**Defect formation energy and maximum shift of a host atom of phosphorus interstitials in crystals that contain phosphorus, computed values**

The defect formation energy and maximum shift of a host atom of the 10 phosphorus interstitials in crystals that contain phosphorus in the following table are calculated values, obtained with PET-OMAD-S as implemented in UPET 0.3.1.

```
crystal     crystal structure                                                                    defect  defect formation energy (eV)  max. shift of a host atom (Å)
InPd5P                 P4/mmm                                          P interstitial, cell of 29 atoms                          1.54                           0.12
TaNbP2                   Imm2                                          P interstitial, cell of 33 atoms                          3.03                           0.31
GaAlP2                 P4/mmm                                          P interstitial, cell of 33 atoms                          1.18                           0.46
ScAlAsP                Pmn2_1                                          P interstitial, cell of 33 atoms                          0.82                           0.59
Al2In3AsP4                 Cm                                          P interstitial, cell of 31 atoms                          2.54                           0.91
MoP                 NiAs type  P interstitial, +1% biaxial strain in the (0001) plane, cell of 37 atoms                          2.60                           0.94
CaCuP                P6_3/mmc                                          P interstitial, cell of 25 atoms                          1.63                           1.05
CuP2                   P2_1/c                                          P interstitial, cell of 25 atoms                          2.60                           1.31
InBP2                     R3m                                          P interstitial, cell of 29 atoms                         -0.14                           1.85
Al3P2N                   C222                                          P interstitial, cell of 25 atoms                          2.44                           2.17
```

No evident connection between the defect formation energy and the maximum shift of a host atom emerges from these data. Among the entries, the P interstitial in TaNbP2 has the highest defect formation energy at 3.03 eV, while the P interstitial in InBP2 has the lowest, at -0.14 eV. The defects are neutral, and their energies refer to atoms exchanged with the pure elements.